### Computed elastic constant C12 and elastic constant C33 of crystals of space group R3m

We calculate the elastic constant C12 and elastic constant C33 of 16 crystals of space group R3m with PET-MAD-S 1.6 in UPET 0.3.1 and collect the values in the table below. Unlike the other columns, the mean atomic mass follows directly from the formula.

```
crystal      mean atomic mass (u)  C12 (GPa)  C33 (GPa)
Hg5Te2Se2S                  144.8       32.4      73.34
MgPbSeS                      85.6       36.3     103.81
Al3Ga4As4N3                  50.1       59.3     215.75
TiSiC2                       25.0       94.4     360.07
In4SbAs2P                    95.2       37.8     102.32
Pb5Te2Se2S                  148.1       25.3      62.32
AlInSbN                      69.4       46.2     142.88
Be4CdS5                      30.9       49.2     206.71
LiCuHBr                      37.8       21.7      62.53
Si4GeSn3                     67.6       38.3     124.70
TiNbN2                       42.2      175.8     333.09
InB4N5                       22.8      128.4     502.46
In4Sb2PN                     93.5       42.6     113.18
K2Ga3Cd3                     78.1       25.7      68.76
Cd2AsCl                      83.8       41.5      39.61
BaHfBiAs                    149.9       23.6     104.29
```

- The elastic constant C33 ranges from 39.61 GPa for Cd2AsCl to 502.46 GPa for InB4N5.
- Crystals with a higher elastic constant C33 mostly have a higher elastic constant C12 as well.
- BaHfBiAs and Cd2AsCl go against this tendency: BaHfBiAs has the higher elastic constant C33 (104.29 GPa against 39.61 GPa), yet its elastic constant C12 is lower (23.6 GPa against 41.5 GPa).
- Averaged over the 5 crystals that contain nitrogen, the elastic constant C33 is 261.47 GPa. The remaining crystals average 118.95 GPa.

These results say nothing about whether every crystal here can actually be made. Some are known only from calculations.